Crystals that contain vanadium and their calculated density of states near the Fermi level, degree of spin polarisation near the Fermi level and net spin moment per atom

This table gives the density of states near the Fermi level, degree of spin polarisation near the Fermi level and net spin moment per atom of 14 crystals that contain vanadium as calculated with r2SCAN+rVV10 in VASP 6.6.1. The mean atomic mass is given for reference and is obtained from the formula alone.

| crystal | structure | DOS within 0.2 eV of the Fermi level (states/eV per atom) | degree of spin polarisation (%) | net moment per atom (μB) | mean atomic mass (u) |
|---|---|---|---|---|---|
| VGe3 | Pm-3n | 0.51 | 8.2 | 0.491 | 67.21 |
| VGa3 | Pm-3n | 0.54 | 13.7 | 0.730 | 65.03 |
| VWSe2S2 | P-6m2 | 0.24 | 33.7 | 0.159 | 76.14 |
| VPt2Se6 | C2/m | 0.37 | 45.9 | 0.176 | 101.66 |
| VPt | CsCl type | 1.25 | 47.6 | 1.373 | 123.01 |
| VTeF2 | P4/mmm | 0.60 | 54.3 | 0.511 | 54.13 |
| VPt2S6 | C2/m | 0.40 | 63.6 | 0.131 | 70.38 |
| ZrVSe4 | P2/m | 0.36 | 65.1 | 0.187 | 76.34 |
| VPtS4 | P2/m | 0.42 | 67.4 | 0.177 | 62.38 |
| VTe2 | P6_3mc | 0.70 | 75.0 | 0.435 | 102.05 |
| NbVO4 | I-4m2 | 0.29 | 84.1 | 0.328 | 34.64 |
| TiV2S6 | P-31m | 0.35 | 87.1 | 0.230 | 38.01 |
| VSnS4 | C2/m | 0.30 | 88.1 | 0.167 | 49.65 |
| VO2 | rutile | 0.45 | 100.0 | 0.333 | 27.65 |

Crystals with a larger net spin moment per atom tend to have a higher density of states near the Fermi level as well. NbVO4 and VPt2S6 go against this tendency: NbVO4 has the larger net spin moment per atom (0.328 μB against 0.131 μB), yet its density of states near the Fermi level is lower, 0.29 states/eV per atom against 0.40 states/eV per atom. The largest net spin moment per atom in this set belongs to VPt (1.373 μB) and the smallest to VPt2S6 (0.131 μB). Averaged over the 5 crystals that contain sulfur, the net spin moment per atom is 0.173 μB, and over the remaining ones it is 0.507 μB.